Table of mean nearest-neighbour distance and shear modulus, crystals that contain tin

Below are the mean nearest-neighbour distance and shear modulus of 13 crystals that contain tin, each obtained from a MACE-MPA-0 calculation in MACE.

```
crystal              mean nearest-neighbour distance (Å)  shear modulus (GPa)
InCu3Au3Sn5 (P3m1)                                  2.70                17.53
MgSn3Se4 (Pm-3m)                                    2.97                19.74
Si6GeSn (P-42m)                                     2.42                38.44
SiGe2SnO8 (P-1)                                     1.86               128.69
Ba2FeSnO6 (P4/mmm)                                  2.19                68.71
HfSnTe4 (I-4)                                       2.76                 6.62
AuSnAs (C2)                                         2.59                13.19
GeSn7 (Cm)                                          2.77                15.85
Ag2PdSn (F-43m)                                     2.87                13.69
Mg2Zn2Ge3SnO12 (R3)                                 1.95                67.69
RuSnPb2O6 (C2/m)                                    2.14                49.38
InNiSn (I4/mmm)                                     2.74                22.78
BaSr2Sn3O9 (Cmmm)                                   2.22                83.93
```

A larger mean nearest-neighbour distance mostly goes with a lower shear modulus in this table. MgSn3Se4 runs against this: its mean nearest-neighbour distance is larger than that of AuSnAs (2.97 Å against 2.59 Å), yet its shear modulus is higher (19.74 GPa against 13.19 GPa). Range of the shear modulus: from 6.62 GPa for HfSnTe4 to 128.69 GPa for SiGe2SnO8. Averaged over the 5 crystals that contain oxygen, the shear modulus is 79.68 GPa. Averaged over the others, it is 18.48 GPa.